The electron affinity, band gap and ionisation energy of films with (001) faces that contain oxygen

Here are 9 films with (001) faces that contain oxygen, each with its electron affinity, band gap and ionisation energy as calculated using LDA in GPAW 26.7.0. Before any of these values were calculated, the structures were relaxed using PBE.

```
crystal       crystal structure    film  electron affinity (eV)  band gap (eV)  ionisation energy (eV)
SnO2(001)                rutile   6.5 Å                     6.5           0.45                     7.0
Si2SnO6(001)               C2/c   5.1 Å                     5.3           1.73                     7.1
GeO2(001)                  Pa-3   9.5 Å                     5.9           1.82                     7.8
MgGeO3(001)                C2/c  10.3 Å                     4.9           2.08                     7.0
MgTa2O6(001)           P4_2/mnm  18.5 Å                     5.2           2.66                     7.8
HfO2(001)                rutile   8.1 Å                     2.4           3.12                     5.6
SiO2(001)              P4_32_12   5.3 Å                     4.9           3.30                     8.2
YNbO4(001)                 P2/c   5.3 Å                     3.8           3.78                     7.6
Li2SO4(001)              P2_1/c   8.0 Å                     1.6           5.68                     7.3
```

- For band gap, Li2SO4(001) sits at the upper end of the table with 5.68 eV and SnO2(001) at the lower end with 0.45 eV.
- A larger band gap tends to go with a smaller electron affinity in this table.
- The comparison of GeO2(001) with Si2SnO6(001) goes against the trend. With 1.82 eV to 1.73 eV, GeO2(001) has the larger band gap, but with 5.9 eV to 5.3 eV, its electron affinity is the larger of the two.